All values in the table were calculated with r2SCAN in the unnamed plane-wave code and give the lattice parameter a and effective electron mass of 12 crystals of space group F-43m that contain oxygen.

```
crystal	a (Å)	electron mass (mₑ)
BeSO4	7.074	0.689
K2ScBO4	7.846	0.471
BaLiBiTeO6	7.974	0.317
BaHfTiSnO6	8.098	0.762
BaCaInRuO6	8.106	1.668
SnSiO4	8.108	0.507
BaSrHfSnO6	8.242	0.365
CaLaAgTeO6	8.244	0.404
LaAgPbTeO6	8.301	0.702
BaSrZrHfO6	8.326	0.507
MgZnIn4O8	8.935	0.238
Cu8SeO3	8.994	0.666
```

In the table, the largest lattice parameter a belongs to Cu8SeO3 (8.994 Å) and the smallest lattice parameter a to BeSO4 (7.074 Å). The data show no clear connection between the effective electron mass and the lattice parameter a. Not all of these crystals are necessarily accessible in practice. Some exist only on paper, and the calculations do not settle this.